## Electron affinity and band gap of films with (100) faces

RPBE calculations in GPAW 26.7.0 supplied the electron affinity and band gap of the 11 films with (100) faces in the following table. The crystal structures had been relaxed beforehand with PBEsol.

```
crystal          crystal structure             film  electron affinity (eV)  band gap (eV)
Si2Sn(100)                I4_1/amd  4.1 Å, H-capped                     3.2           1.41
SiO2(100)                   Pna2_1            5.1 Å                     2.5           5.76
TaNO(100)                     C2/m            6.2 Å                     5.0           2.29
GaIn2P3(100)                 I-4m2            4.0 Å                     3.7           1.60
Cd4HgTe5(100)                  I-4           15.4 Å                     4.0           0.84
GaInTe5(100)                   I-4           11.9 Å                     4.2           1.03
AgIO4(100)                   I-42m           13.0 Å                     6.1           0.36
ZnCl2(100)                  Pna2_1           12.8 Å                     3.5           3.31
Zn6TeSe3S2(100)                 C2           17.9 Å                     3.6           1.76
Li2GeO3(100)                Cmc2_1            4.8 Å                     2.1           3.79
Zn4CdSe4S(100)                Imm2            8.0 Å                     3.6           2.05
```

- The electron affinity and the band gap broadly run against each other: crystals whose electron affinity is larger mostly have a smaller band gap.
- A departure from this is found for TaNO(100) and Si2Sn(100). Although the electron affinity of TaNO(100) is larger (5.0 eV versus 3.2 eV), its band gap is larger (2.29 eV versus 1.41 eV).
- For the 3 crystals that contain tellurium, the mean band gap comes to 1.21 eV. The remaining crystals average 2.57 eV.